Crystals that contain lutetium: formation energy and band gap

We calculate the formation energy and band gap of 14 crystals that contain lutetium with PBEsol in VASP 6.6.1 and collect the values in the table below.

| crystal | structure | formation energy (eV/atom) | band gap (eV) |
|---|---|---|---|
| LuAlNiRe | F-43m | -0.046 | 0.000 |
| Lu2Al8Co | P4/mmm | -0.453 | 0.000 |
| LuHg | CsCl type | -0.539 | 0.000 |
| LuNbC2 | R-3m | -0.622 | 0.000 |
| LuH2 | fluorite | -0.743 | 0.000 |
| Lu3Si2F | P-4m2 | -1.090 | 0.000 |
| LuVS4 | I4_1/amd | -1.168 | 0.507 |
| CsLuCdSe3 | Cmcm | -1.314 | 2.040 |
| Lu2InN3 | I4/mmm | -1.333 | 0.767 |
| LuSbO3 | R-3 | -2.425 | 2.769 |
| LuVO4 | I4_1/a | -3.045 | 2.502 |
| Lu8Te3SO8 | P4/mmm | -3.114 | 0.582 |
| Lu2YAlO6 | R-3 | -3.396 | 3.941 |
| La3LuO6 | Cm | -3.506 | 3.845 |

In most pairs of crystals, the one with the larger band gap has the lower formation energy. Compare CsLuCdSe3 with Lu8Te3SO8: CsLuCdSe3 has the larger band gap (2.040 eV versus 0.582 eV) but the higher formation energy (-1.314 eV/atom versus -3.114 eV/atom). We split the table: the 5 crystals that contain oxygen average 2.728 eV in band gap, the others 0.368 eV.